Listed below are the maximum atomic spin moment and gap between filled and empty levels of 11 point defects in crystals that contain oxygen, as calculated in VASP with HSEsol. Structural relaxation had been carried out beforehand with PBE, and the resulting structures were used without further change.

| crystal | crystal structure | defect | max. spin moment of an atom (μB) | gap between filled and empty levels (eV) |
|---|---|---|---|---|
| BaSrTi2O6 | Imm2 | Ti vacancy, cell of 29 atoms | 0.46 | 0.000 |
| Cs2HgO2 | I4/mmm | Cs vacancy, −2% biaxial strain in the (001) plane, cell of 24 atoms | 0.14 | 0.000 |
| BPO4 | I-4 | Ge-doped, cell of 30 atoms | 0.19 | 0.346 |
| ScTaSi2O8 | I-4m2 | 25% Al | 0.19 | 0.389 |
| PbTiO3 | P4mm | 25% Sb | 0.26 | 0.524 |
| GaInO3 | P6_3/mmc | Cd-doped, cell of 30 atoms | 0.24 | 0.750 |
| TiO2 | C222_1 | Ti vacancy, cell of 35 atoms | 0.70 | 0.973 |
| HfO2 | P2_1/c | 25% Ta | 0.67 | 1.077 |
| YTaO4 | C2/m | 25% Hf | 0.49 | 1.405 |
| SrTi2PbO6 | Pmm2 | 16.7% N | 0.56 | 1.734 |
| SnO2 | P4_2/mnm | V-doped, cell of 24 atoms | 1.01 | 2.646 |

In most cases, a larger gap between filled and empty levels is accompanied by a larger maximum atomic spin moment. ScTaSi2O8 with 25% Al departs from this tendency: its gap between filled and empty levels is larger than that of the Ti vacancy in BaSrTi2O6 (0.389 eV against 0.000 eV), yet its maximum atomic spin moment is smaller (0.19 μB against 0.46 μB). Among these crystals, the maximum atomic spin moment is largest for V-doped SnO2 (1.01 μB) and smallest for the Cs vacancy in Cs2HgO2 (0.14 μB).